All entries in the table come from r2SCANh calculations in the unnamed plane-wave code and give the maximum atomic spin moment and maximum gap near the Fermi level of 6 point defects in crystals that contain nitrogen. Crystal structures were taken from earlier r2SCAN relaxations.

| crystal | crystal structure | defect | max. spin moment of an atom (μB) | max. gap near the Fermi level (eV) |
|---|---|---|---|---|
| NaCNO | R3m | Na vacancy, cell of 51 atoms | 0.0 | 5.5 |
| ZnSiN2 | I-42d | Li-doped, cell of 32 atoms | 0.2 | 4.0 |
| KMgScN2 | P-4m2 | Mg vacancy, cell of 39 atoms | 0.3 | 1.5 |
| CuPN2 | I-42d | Fe-doped, cell of 32 atoms | 3.6 | 1.4 |
| AlIn3N4 | P3m1 | N vacancy (site 3 of 4), cell of 31 atoms | 0.0 | 1.3 |
| Al3GaIn2N6 | P3m1 | Ge-doped, cell of 36 atoms | 0.2 | 0.8 |

No clear trend connects maximum atomic spin moment with maximum gap near the Fermi level in this set.